Crystals of space group P2_1 compared by density of states near the Fermi level and maximum atomic spin moment

Below you will find 8 crystals of space group P2_1, each with its density of states near the Fermi level and maximum atomic spin moment. These numbers were calculated, not measured: the method is r2SCAN, and the program is the unnamed code. Before these calculations, the crystal structures had been relaxed with a different method, PBEsol.

```
crystal,DOS within 0.2 eV of the Fermi level (states/eV per atom),max. spin moment of an atom (μB)
NbMnSn2,0.59,3.615
FeMoSi2,0.55,1.828
MnReGe2,0.52,2.980
NbMnGe2,0.52,3.073
CrCoSi2,0.46,0.708
NbMnSi2,0.43,2.450
CoRuSiGe,0.09,1.058
CoRuSi2,0.07,0.996
```

Of all the crystals in the table, NbMnSn2 has the largest maximum atomic spin moment, 3.615 μB, and CrCoSi2 has the smallest, 0.708 μB. As a general tendency, the maximum atomic spin moment is larger where the density of states near the Fermi level is higher. Here is one case that does not fit: the density of states near the Fermi level is 0.46 states/eV per atom for CrCoSi2 and 0.09 states/eV per atom for CoRuSiGe, while the maximum atomic spin moment is 0.708 μB for CrCoSi2 and 1.058 μB for CoRuSiGe, so CrCoSi2 has the smaller maximum atomic spin moment of the two. For NbMnSi2 2.450 μB, NbMnGe2 3.073 μB, NbMnSn2 3.615 μB, where one element moves down its group and the rest stays the same, the maximum atomic spin moment grows from each crystal to the next. Averaged over the 4 crystals that contain manganese, the maximum atomic spin moment is 3.030 μB. Over all the others, it is 1.147 μB.